## Band gap and effective hole mass of crystals of four elements

For 8 crystals of four elements, the band gap and effective hole mass given here were computed with PBE+U, using SIESTA 5.4.2. Before these calculations, each structure was relaxed with PBE. Unlike the other columns, the mean atomic mass comes from the formula alone and not from the calculations.

\begin{tabular}{lrrr}
\hline
crystal & band gap (eV) & mean atomic mass (u) & hole mass (mₑ) \\
\hline
LiMn2N2F2 (Cm) & 0.7 & 26 & 6.707 \\
Li2NbVO6 (R-3) & 1.5 & 25 & 2.043 \\
MgGeSn2O6 (R3) & 1.9 & 43 & 1.912 \\
ZnCdCu2F8 (Cmme) & 2.8 & 38 & 1.663 \\
Nb2NiSnO8 (C2/m) & 2.9 & 41 & 1.465 \\
Ti2SnPb3O9 (P4mm) & 1.1 & 65 & 0.700 \\
SrTi2SnO6 (P4mm) & 1.6 & 40 & 0.683 \\
TiSnPb2O6 (Pmm2) & 1.7 & 68 & 0.630 \\
\hline
\end{tabular}

The largest effective hole mass in the set belongs to LiMn2N2F2 (6.707 mₑ), and the smallest belongs to TiSnPb2O6 (0.630 mₑ). There is a broad tendency for the mean atomic mass to move opposite to the effective hole mass, so that a larger effective hole mass mostly comes with a lower mean atomic mass. Not every pair follows it, however. For MgGeSn2O6 the effective hole mass is 1.912 mₑ and for SrTi2SnO6 it is 0.683 mₑ, so MgGeSn2O6 has the larger effective hole mass, but its mean atomic mass of 43 u is higher than the 40 u found for SrTi2SnO6. A mean effective hole mass of 1.078 mₑ is found for the 5 crystals that contain tin, compared with 3.471 mₑ for all other entries.